# Crystals of space group P2_1/m: band gap and formation energy

Using PBEsol in VASP 6.6.1, we calculated the band gap and formation energy of 12 crystals of space group P2_1/m, and the results are listed below. Unlike the other columns, the mean atomic mass comes straight from the formula rather than from the calculations.

\begin{tabular}{lrrr}
\hline
crystal & band gap (eV) & formation energy (eV/atom) & mean atomic mass (u) \\
\hline
SbPO4 & 3.58 & -1.9569 & 36.12 \\
Si4Ge3Sn & 0.33 & 0.0591 & 56.12 \\
RbSnCl3 & 2.75 & -1.4437 & 62.11 \\
ZrTiSe4 & 0.18 & -1.1502 & 75.83 \\
NiRuGe2 & 0.00 & -0.3116 & 76.26 \\
Hf2N2O & 1.14 & -2.3105 & 80.20 \\
CdPbO2 & 0.89 & -0.9547 & 87.90 \\
PdPtSi2 & 0.00 & -0.6953 & 89.42 \\
CuAg5Sn2 & 0.00 & -0.0212 & 105.04 \\
CdSb2 & 0.00 & 0.0646 & 118.64 \\
Pb4TeSe2S & 0.26 & -0.4853 & 143.30 \\
PbBi & 0.00 & 0.0211 & 208.09 \\
\hline
\end{tabular}

Crystals with a higher formation energy tend to have a smaller band gap, though there are exceptions. Exceptions exist. For Si4Ge3Sn, the formation energy is 0.0591 eV/atom and the band gap 0.33 eV, for PdPtSi2 they are -0.6953 eV/atom and 0.00 eV, so the formation energy of Si4Ge3Sn is higher while its band gap is larger. A mean band gap of 1.87 eV applies to the 3 crystals that contain oxygen, against 0.39 eV for all other entries.